Computed Debye temperature, volume per atom and shear modulus for crystals that contain carbon

We report here the Debye temperature, volume per atom and shear modulus of 6 crystals that contain carbon, as calculated at the r2SCAN level in the unnamed plane-wave code.

| crystal | elastic Debye temperature (K) | volume per atom (Å³) | shear modulus (GPa) |
|---|---|---|---|
| Ta3Mo3C4N2 (P2) | 655 | 10.692 | 224.58 |
| VMoC (P3m1) | 655 | 11.615 | 152.44 |
| Ta2NbCN2 (Amm2) | 566 | 11.626 | 177.11 |
| GeC (zinc blende) | 752 | 11.914 | 162.03 |
| Mo2GeC (P-6m2) | 581 | 12.923 | 151.26 |
| Hf3Al2WC2 (P3m1) | 445 | 15.520 | 121.43 |

Broadly speaking, the volume per atom and the shear modulus move in opposite directions: where the former is larger, the latter is usually lower. The comparison of Ta2NbCN2 with VMoC runs counter to this trend. Although Ta2NbCN2 has the larger volume per atom of the two (11.626 Å³ against 11.615 Å³), its shear modulus is higher (177.11 GPa against 152.44 GPa). Values of the volume per atom range from 10.692 Å³ for Ta3Mo3C4N2 to 15.520 Å³ for Hf3Al2WC2.